# Calculated Debye temperature, elastic constant C12, volume per atom and static permittivity of crystals of 5 elements

In the table that follows, 8 crystals of 5 elements are listed together with their Debye temperature, elastic constant C12, volume per atom and static permittivity, as calculated with PBEsol in VASP.

| crystal | elastic Debye temperature (K) | C12 (GPa) | volume per atom (Å³) | static relative permittivity |
|---|---|---|---|---|
| KSrCO3F (P-6m2) | 360 | 41.7 | 15.9 | 13.21 |
| CsCdCO3F (P-6m2) | 264 | 47.6 | 15.6 | 16.54 |
| BaNaNbSnO6 (F-43m) | 566 | 89.5 | 13.2 | 45.83 |
| LuScAlInO6 (R3) | 500 | 163.3 | 11.5 | 15.13 |
| HfSiGeSnO8 (I-4m2) | 552 | 75.2 | 11.1 | 15.63 |
| MgTiZnSnO6 (R3) | 509 | 138.7 | 10.9 | 17.98 |
| MgZnGeSnO6 (R3) | 542 | 140.2 | 10.7 | 12.76 |
| ZrHfTiGeO8 (I-4) | 412 | 185.5 | 10.4 | 23.98 |

Among the crystals listed, ZrHfTiGeO8 has the highest elastic constant C12, at 185.5 GPa, whereas the lowest elastic constant C12, 41.7 GPa, belongs to KSrCO3F. In general, a larger volume per atom is accompanied by a lower elastic constant C12, although the relation is not strict. An exception is provided by LuScAlInO6 and MgTiZnSnO6. The volume per atom is larger for LuScAlInO6, at 11.5 Å³ compared with 10.9 Å³, yet the elastic constant C12 of LuScAlInO6 is higher, at 163.3 GPa compared with 138.7 GPa. Not all of the crystals considered here are necessarily accessible in practice. Calculations of this kind do not decide that question, and some of the crystals exist only on paper.